**Computed density of states near the Fermi level, maximum shift of a host atom and defect formation energy of boron interstitials**

The table lists the density of states near the Fermi level, maximum shift of a host atom and defect formation energy of 18 boron interstitials, calculated with PBEsol in VASP 6.6.1.

| crystal | crystal structure | defect | DOS within 0.4 eV of the Fermi level (states/eV per atom) | max. shift of a host atom (Å) | defect formation energy (eV) |
|---|---|---|---|---|---|
| NbB2 | P6/mmm | B interstitial, cell of 25 atoms | 0.29 | 0.72 | 7.3 |
| WMo3N4 | P-6m2 | B interstitial, cell of 33 atoms | 0.44 | 0.18 | 4.8 |
| TaNbN2 | P-3m1 | B interstitial, cell of 33 atoms | 0.21 | 1.51 | 4.7 |
| ZrTiN2 | P4/mmm | B interstitial, cell of 33 atoms | 0.37 | 0.59 | 4.0 |
| W2MoN3 | R32 | B interstitial, cell of 25 atoms | 0.43 | 0.73 | 3.5 |
| TiTaCN | R3m | B interstitial, cell of 29 atoms | 0.33 | 0.57 | 3.5 |
| Ti2NO | R-3m | B interstitial, cell of 29 atoms | 0.40 | 1.45 | 3.2 |
| ZrTa2C3 | Immm | B interstitial, cell of 31 atoms | 0.26 | 0.43 | 3.0 |
| ZrSi2 | Cmcm | B interstitial, cell of 31 atoms | 0.37 | 0.29 | 2.5 |
| TiNbC2 | P4/mmm | B interstitial, cell of 33 atoms | 0.32 | 0.28 | 2.3 |
| LaHg2 | P6/mmm | B interstitial, cell of 37 atoms | 0.67 | 0.14 | 2.2 |
| La4Sb3 | I-43d | B interstitial, cell of 29 atoms | 0.80 | 0.28 | 1.5 |
| YRh2 | cubic Laves | B interstitial, cell of 25 atoms | 0.71 | 0.63 | 1.4 |
| CaMgNi4 | F-43m | B interstitial, cell of 25 atoms | 0.80 | 0.45 | 1.0 |
| BaAl9Fe2 | P6/mmm | B interstitial, cell of 25 atoms | 0.35 | 0.44 | 0.9 |
| TlNi2S2 | I4/mmm | B interstitial, cell of 26 atoms | 0.75 | 0.90 | 0.8 |
| Ti3Al8Mo | Imm2 | B interstitial, cell of 25 atoms | 0.50 | 0.17 | 0.5 |
| Rh | fcc | B interstitial, cell of 28 atoms | 1.32 | 0.12 | 0.0 |

The defect formation energy is highest for the B interstitial in NbB2, with 7.3 eV, and lowest for the B interstitial in Rh, with 0.0 eV. As the defect formation energy increases, the density of states near the Fermi level tends to decrease. Take the B interstitial in WMo3N4 and the B interstitial in TiNbC2. The defect formation energy of the B interstitial in WMo3N4 is higher, 4.8 eV against 2.3 eV, but its density of states near the Fermi level, 0.44 states/eV per atom, is higher than that of the B interstitial in TiNbC2, 0.32 states/eV per atom. The 3 crystals that contain niobium have a mean defect formation energy of 4.8 eV. For the others, the mean is 2.2 eV.

The defects are neutral, and their energies refer to atoms exchanged with the pure elements.